# Calculated maximum shift of a host atom, density of states near the Fermi level, outward shift of the neighbours and defect formation energy of point defects in crystals that contain germanium

The table below lists the maximum shift of a host atom, density of states near the Fermi level, outward shift of the neighbours and defect formation energy of 6 point defects in crystals that contain germanium. All values were calculated with PBE in Quantum ESPRESSO 7.5.

```
crystal      crystal structure                                             defect  max. shift of a host atom (Å)  DOS within 0.4 eV of the Fermi level (states/eV per atom)  mean outward shift of neighbours (Å)  defect formation energy (eV)
Si2Ge5Sn                   R3m         Ge vacancy (site 2 of 5), cell of 31 atoms                          2.111                                                      0.186                                -0.599                           2.2
GeSn               zinc blende                Sn-on-Ge antisite, cell of 32 atoms                          0.128                                                      0.079                                 0.128                           0.1
Pd3Pt3Si2Ge              P-62m                       Si vacancy, cell of 26 atoms                          0.154                                                      0.355                                -0.056                           2.9
Si3GeSn2C4                  Cm  Ge-on-Si antisite (site 2 of 3), cell of 30 atoms                          0.282                                                      0.164                                 0.097                           1.0
MoSiGe                    I4mm                Ge-on-Mo antisite, cell of 27 atoms                          0.085                                                      0.283                                 0.067                           4.5
NiPdGe                  P4/nmm                       Pd vacancy, cell of 23 atoms                          0.091                                                      0.267                                -0.017                           1.4
```

The highest defect formation energy in the table belongs to the Ge-on-Mo antisite in MoSiGe, at 4.5 eV. At the other end, the Sn-on-Ge antisite in GeSn has the lowest defect formation energy, at 0.1 eV. The density of states near the Fermi level mostly follows the defect formation energy. Crystals whose defect formation energy is higher generally show a higher density of states near the Fermi level.

The trend does not hold for the Ge vacancy in Si2Ge5Sn compared with the Pd vacancy in NiPdGe. Although the Ge vacancy in Si2Ge5Sn has the higher defect formation energy, 2.2 eV against 1.4 eV, its density of states near the Fermi level of 0.186 states/eV per atom is lower than the 0.267 states/eV per atom of the Pd vacancy in NiPdGe. For the 3 entries that contain tin, the defect formation energy averages 1.1 eV. For all other entries the average is 2.9 eV.

Only neutral defects are considered, and the energies assume atoms are exchanged with the pure elements.